# Crystals that contain selenium: calculated band gaps

The table gives the band gaps calculated for 11 crystals that contain selenium. The calculations were performed with VASP at the HSE06 level. The structures used here were obtained from a preceding relaxation with r2SCAN. The mean atomic mass was obtained from the formula and not from the calculations.

| crystal | structure | band gap (eV) | mean atomic mass (u) |
|---|---|---|---|
| Hg2TeSe | I-42d | 0.0 | 152 |
| Bi4Se4IBr3 | Pm | 2.2 | 127 |
| Cd3HgTe2Se2 | P3m1 | 0.6 | 119 |
| TiPbSe3 | cubic perovskite | 0.0 | 98 |
| MgAu2SiSe3S | Cm | 1.2 | 89 |
| Ge2TeSe | Cm | 0.8 | 88 |
| TiSe2 | P4_2/nmc | 0.4 | 69 |
| MgCu2SiSe3S | Cm | 2.2 | 56 |
| K5CuSe3 | P-62m | 1.6 | 55 |
| Mg6Se5S | P-62m | 3.5 | 48 |
| NaScSe2O6 | Pnma | 5.4 | 32 |

A mean band gap of 0.5 eV is obtained for the 3 crystals that contain tellurium, and one of 2.1 eV for the remaining crystals. A higher mean atomic mass is generally accompanied by a smaller band gap, although the trend is not strict. This tendency does not hold for Bi4Se4IBr3 and TiSe2. Although Bi4Se4IBr3 has the higher mean atomic mass of the two (127 u against 69 u), its band gap, 2.2 eV, is larger than that of TiSe2, 0.4 eV.